Below are the mean nearest-neighbour distance and interlayer binding energy of 7 sheets that contain sulfur. These were computed, not measured. We used PBE+D3(BJ) as run in VASP 6.6.1.

| crystal | form | mean nearest-neighbour distance (Å) | binding energy of the two layers (J/m²) |
|---|---|---|---|
| In2SeS | turned 180°, Se over In | 2.60 | 0.2849 |
| WTeS | turned 180°, S over Te | 2.52 | 0.4006 |
| MoTeS | parallel, S over a hollow | 2.52 | 0.5447 |
| ZnIn2S4 | turned 180°, S over a deeper S | 2.44 | 0.5100 |
| MoS2 | parallel, S over Mo | 2.40 | 0.5023 |
| ScGaS3 | parallel, S over a deeper S | 2.34 | 0.3304 |
| SiSnCS | parallel, Sn over Sn | 2.01 | 0.3194 |

The mean nearest-neighbour distance ranged from 2.01 Å for SiSnCS to 2.60 Å for In2SeS. No clear pattern connected interlayer binding energy with mean nearest-neighbour distance among these crystals.